We ran WC calculations in SIESTA 5.4.2 on 8 films that contain hafnium, and what you see in the table are the resulting work function and density of states near the Fermi level. One thing to keep in mind: the structures were relaxed beforehand with a different method, PBE.

| crystal | crystal structure | film | work function (eV) | DOS within 0.2 eV of the Fermi level (states/eV per atom) |
|---|---|---|---|---|
| HfTiSi2(010) | P2_1/m | 7.4 Å | 3.58 | 0.60 |
| Zr2HfN3(10-10) | P-3m1 | 5.6 Å | 3.32 | 0.48 |
| Zr2HfCN2(010) | Immm | 4.6 Å | 2.17 | 0.37 |
| ZrHfN2(11-20) | P-6m2 | 6.3 Å | 3.19 | 0.57 |
| Hf2TiCN2(010) | Imm2 | 9.0 Å | 2.72 | 0.26 |
| ZrHf2C3(10-10) | P-3m1 | 5.7 Å | 3.75 | 0.65 |
| ZrHf2CN2(010) | Imm2 | 4.6 Å | 2.25 | 0.38 |
| HfTaSi(110) | Fmmm | 4.5 Å | 3.83 | 0.75 |

A crystal with a higher density of states near the Fermi level here usually also has a larger work function, though it isn't a strict rule. If you compare Zr2HfCN2(010) with Hf2TiCN2(010), it goes against the trend. Zr2HfCN2(010) has the higher density of states near the Fermi level (0.37 states/eV per atom against 0.26 states/eV per atom), and still its work function (2.17 eV) is smaller than that of Hf2TiCN2(010) (2.72 eV).